### Results for crystals of two elements: band gaps

For 13 crystals of two elements, band gaps were calculated with r2SCAN in VASP. The table sums up what came out. The crystal structures had been relaxed beforehand with r2SCAN+D3(BJ). Keep in mind that the mean atomic mass is taken from the formula rather than calculated.

```
crystal    structure  band gap (eV)  mean atomic mass (u)
GeS2          P3_121          2.221                 45.58
As2S3         P2_1/c          2.117                 49.20
MgSe2           Pa-3          2.091                 60.75
PtO2       CdI2 type          1.588                 75.69
AlSe            C2/m          1.547                 52.98
HgF           I4/mmm          1.494                109.79
Sb2Se3          Pnma          1.084                 96.09
WS3           P4/ncc          1.077                 70.00
Te2C          rutile          0.899                 89.07
NbSe2          P-6m2          0.000                 83.62
HgF      zinc blende          0.000                109.79
IrTe2      CdI2 type          0.000                149.14
TaSe2       P6_3/mmc          0.000                112.96
```

In most cases a larger band gap goes along with a lower mean atomic mass. The trend breaks for HgF (I4/mmm) and NbSe2. With 1.494 eV against 0.000 eV, the band gap of HgF (I4/mmm) is larger, while its mean atomic mass of 109.79 u is higher than the 83.62 u of NbSe2.